Crystals of the CsCl type compared by lattice parameter a, Fermi velocity, maximum atomic spin moment and density

This table covers 7 crystals of the CsCl type. Their lattice parameter a, Fermi velocity, maximum atomic spin moment and density were calculated in VASP 6.6.1 at the MS2 level.

```
crystal,a (Å),mean Fermi velocity (×10⁵ m/s),max. spin moment of an atom (μB),density (g/cm³)
MnAu,3.187,8.5,4.09,12.9
MnHg,3.286,7.2,3.99,12.0
FePd,3.016,3.6,3.15,9.8
MnZn,2.946,3.6,2.84,7.8
MnAl,2.923,3.4,1.88,5.4
TiAg,3.256,3.6,0.80,7.5
TiCu,3.048,3.9,0.64,6.5
```

The highest Fermi velocity in the table belongs to MnAu (8.5 ×10⁵ m/s), the lowest to MnAl (3.4 ×10⁵ m/s). As the Fermi velocity rises, the density mostly rises too, though not in every case.

Despite a Fermi velocity of 3.9 ×10⁵ m/s, higher than the 3.6 ×10⁵ m/s of FePd, TiCu has a density of 6.5 g/cm³, which is lower than the 9.8 g/cm³ of FePd. Mean Fermi velocity: 5.7 ×10⁵ m/s for the 4 crystals that contain manganese, 3.7 ×10⁵ m/s for the others.